For 11 crystals that contain aluminium, the formation energy, elastic constant C12 and elastic constant C33 were calculated at the PET-OMat-S level using UPET. The results are collected in the following table.

```
crystal,structure,formation energy (eV/atom),C12 (GPa),C33 (GPa)
La6AlSn,P4/mmm,-0.3295,30.30,56
LaAlGa,P-6m2,-0.6035,36.43,85
MgAl4As4Se,R3m,-0.6069,37.76,122
AlGaInAs3,P6_3mc,-0.3189,39.94,121
Al2Ga2In3P7,R3m,-0.3687,42.95,142
AlGaAsP3,P3m1,-0.1555,55.72,90
Zr3Ti2Al,R32,-0.0720,64.18,175
Al6Cu3PtRu2,P4/mmm,-0.5392,119.69,207
Al6CuRh,P-6m2,-0.2879,134.18,190
Al6Co2NiIr3,P-3m1,-0.7820,149.90,349
Ti2Al3,R-3m,-0.1847,158.51,236
```

Of all entries, Zr3Ti2Al has the highest formation energy (-0.0720 eV/atom) and Al6Co2NiIr3 the lowest (-0.7820 eV/atom). Within this set, the elastic constant C12 does not follow the formation energy in any clear way.